Listed here are 10 crystals of space group I4/mmm together with their formation energy and density, which were obtained from PBE calculations in VASP. The mean atomic mass is not a calculated result but follows directly from the chemical formula.

| crystal | formation energy (eV/atom) | mean atomic mass (u) | density (g/cm³) |
|---|---|---|---|
| LuFe2B2 | -0.46 | 61.66 | 9.2 |
| Sc2BN3 | -0.79 | 23.79 | 3.6 |
| Nb2RuN3 | -0.46 | 54.82 | 8.5 |
| In5Cu2 | 0.08 | 100.17 | 7.6 |
| Y2Sc2GaN5 | -1.37 | 40.75 | 5.3 |
| ZrAu2 | -0.61 | 161.72 | 14.1 |
| Li3AuCl4 | -1.32 | 44.95 | 3.9 |
| Co2Ir | 0.07 | 103.36 | 14.1 |
| BaCu2Se2 | -0.87 | 84.47 | 6.4 |
| Zr2GeO6 | -2.52 | 39.01 | 6.0 |

In most cases, a higher formation energy goes together with a higher mean atomic mass. Compared with Y2Sc2GaN5, Sc2BN3 has a higher formation energy (-0.79 eV/atom vs. -1.37 eV/atom) and still a lower mean atomic mass (23.79 u vs. 40.75 u), contrary to the trend. Of all entries, Zr2GeO6 has the lowest formation energy at -2.52 eV/atom, whereas In5Cu2 reaches 0.08 eV/atom, the highest formation energy listed.